## Electron affinity and band gap calculated for films with (10-11) faces

For 8 films with (10-11) faces, the electron affinity and band gap were obtained from r2SCAN calculations in VASP and are collected in the following table. The atomic positions and cell parameters had been optimized with PBE before these calculations were performed.

```
crystal          crystal structure              film  electron affinity (eV)  band gap (eV)
CaZn2Sb2(10-11)              P-3m1             6.9 Å                    3.62          0.830
GeO2(10-11)                 P3_221            10.5 Å                    6.55          1.398
K3P(10-11)                P6_3/mmc             8.9 Å                    1.87          0.182
C(10-11)                  P6_3/mmc  16.4 Å, H-capped                    0.44          2.528
BaCd2As2(10-11)              P-3m1            10.6 Å                    2.87          0.996
Rb2O(10-11)                   R-3m            18.2 Å                    1.13          0.483
NaSbO3(10-11)                  R-3             9.0 Å                    4.26          2.338
Li2HfN2(10-11)               P-3m1            10.0 Å                    2.05          1.468
```

The largest band gap in the table is found for C(10-11) (2.528 eV), and the smallest for K3P(10-11) (0.182 eV). When the electron affinity is compared with the band gap, no clear pattern emerges.